Below are density of states near the Fermi level, maximum atomic spin moment and distance to the site's neighbours of 10 point defects in crystals that contain manganese. They come from PBE calculations run in VASP.

| crystal | crystal structure | defect | DOS within 0.4 eV of the Fermi level (states/eV per atom) | max. spin moment of an atom (μB) | mean distance to neighbours (Å) |
|---|---|---|---|---|---|
| MnCrTl2Cl6 | P4/mmm | 8.33% O | 0.223 | 4.43 | 1.851 |
| MnNiSb | half-Heusler | Au-doped, cell of 24 atoms | 0.293 | 3.79 | 2.717 |
| MnCoNiPd | Pmmm | 25% Zn | 1.079 | 3.44 | 2.655 |
| Mn2FeCo | P4mm | 25% Ni | 1.126 | 2.65 | 2.480 |
| Mn2Co3Ni3 | P-4m2 | 16.7% Zn | 1.256 | 3.03 | 2.544 |
| Mn2Al5 | P4/mbm | 12.5% Zn | 0.489 | 2.06 | 2.729 |
| Mn3Ni8Pt | P4/mmm | 6.25% Co | 1.044 | 3.36 | 2.534 |
| Mn3Ga | Fm-3m | Fe-doped, cell of 32 atoms | 1.220 | 1.43 | 2.471 |
| MnPt3 | Cu3Au type | In-doped, cell of 32 atoms | 0.788 | 3.81 | 2.835 |
| Mn3Co3Ge2 | Amm2 | 25% Zn | 1.157 | 2.07 | 2.573 |

Knowing the distance to the site's neighbours of a crystal here says little about its density of states near the Fermi level. For the distance to the site's neighbours, MnCrTl2Cl6 with 8.33% O marks the low end of the table and In-doped MnPt3 the high end.